This table gives calculated values of formation energy, mean nearest-neighbour distance, density and minimum direct gap for 8 crystals of space group P4_2/nmc. The calculations were done with PBEsol in Quantum ESPRESSO.

| crystal | formation energy (eV/atom) | mean nearest-neighbour distance (Å) | density (g/cm³) | minimum direct gap (eV) |
|---|---|---|---|---|
| NaAlH4 | −0.07 | 1.777 | 1.16 | 3.93 |
| ZrO2 | −3.53 | 2.074 | 6.15 | 4.12 |
| HfO2 | −3.59 | 2.067 | 10.69 | 4.74 |
| NaClO4 | −0.64 | 1.639 | 2.37 | 5.12 |
| KClO4 | −0.76 | 1.702 | 2.39 | 5.58 |
| RbClO4 | −0.77 | 1.729 | 2.91 | 5.60 |
| LiClO4 | −0.63 | 1.561 | 1.97 | 5.61 |
| CsClO4 | −0.80 | 1.760 | 3.25 | 5.71 |

Without a single exception, ranking the crystals by density turns the ranking by formation energy upside down. The density ranges from 1.16 g/cm³ for NaAlH4 up to 10.69 g/cm³ for HfO2.